Each of the 8 point defects in crystals that contain selenium in the table has its outward shift of the neighbours and maximum gap near the Fermi level listed, as calculated with r2SCAN in VASP.

| crystal | crystal structure | defect | mean outward shift of neighbours (Å) | max. gap near the Fermi level (eV) |
|---|---|---|---|---|
| Cd4TeSeS2 | Pm | Se-on-Te antisite, cell of 32 atoms | −0.135 | 0.832 |
| Ge2SnTe2Se | P3m1 | Ge-on-Se antisite, cell of 24 atoms | −0.117 | 0.290 |
| Cd2TeSe | C222 | Te-on-Se antisite (site 2 of 2), cell of 24 atoms | 0.127 | 1.047 |
| Cd3SeS2 | Imm2 | S-on-Se antisite, cell of 30 atoms | −0.086 | 1.327 |
| Zn6TeSe3S2 | Pm | S vacancy (site 2 of 2), cell of 23 atoms | −0.053 | 1.339 |
| Pb2TeSe | P4mm | Pb vacancy (next to 4 Se and 2 Te), cell of 31 atoms | 0.061 | 0.873 |
| CdCu2GeSe4 | I-42m | Se vacancy, cell of 31 atoms | 0.392 | 0.363 |
| Pb3SeS2 | P-3m1 | Pb-on-Se antisite, cell of 36 atoms | 0.068 | 0.242 |

Of all entries, the S vacancy in Zn6TeSe3S2 has the largest maximum gap near the Fermi level (1.339 eV) and the Pb-on-Se antisite in Pb3SeS2 the smallest maximum gap near the Fermi level (0.242 eV). The outward shifts of the neighbours do not follow the maximum gaps near the Fermi level in any recognisable pattern.